**Band gap, maximum zone-centre phonon frequency without LO shift, minimum optical phonon frequency and mean nearest-neighbour distance of crystals that contain oxygen**

This table lists the band gap, maximum zone-centre phonon frequency without LO shift, minimum optical phonon frequency and mean nearest-neighbour distance of 10 crystals that contain oxygen. We calculate all values with WC in SIESTA.

| crystal | band gap (eV) | max. phonon at Γ, no LO shift (cm⁻¹) | min. optical phonon at Γ (cm⁻¹) | mean nearest-neighbour distance (Å) |
|---|---|---|---|---|
| CuSbSeO (R3m) | 0.30 | 287 | 42 | 2.255 |
| LuScO3 (I4/mcm) | 0.76 | 923 | −358 | 2.141 |
| ZrTiSn2O6 (P4/mmm) | 1.15 | 761 | −210 | 2.133 |
| CaTiO3 (cubic perovskite) | 1.84 | 602 | −111 | 2.081 |
| Ca2ZrTiO6 (I4/m) | 2.86 | 825 | −134 | 2.060 |
| ZnCdO2 (P3m1) | 0.00 | 555 | 38 | 2.043 |
| MgHgO2 (R-3m) | 1.72 | 655 | 122 | 2.022 |
| WO3 (ReO3 type) | 0.42 | 596 | −245 | 1.907 |
| WO3 (P4/nmm) | 0.41 | 1042 | −152 | 1.839 |
| Li2O (Pn-3m) | 2.63 | 745 | −26 | 1.805 |

The mean nearest-neighbour distance and the maximum zone-centre phonon frequency without LO shift show no clear relation in this table. At 2.255 Å, the mean nearest-neighbour distance of CuSbSeO is the largest in the table. Li2O sits at the other end with 1.805 Å. Expect band gaps from WC to be smaller than measured band gaps in most cases. In the table of phonon frequencies, the minus sign denotes an imaginary frequency. A structure with an imaginary frequency is not stable as it stands.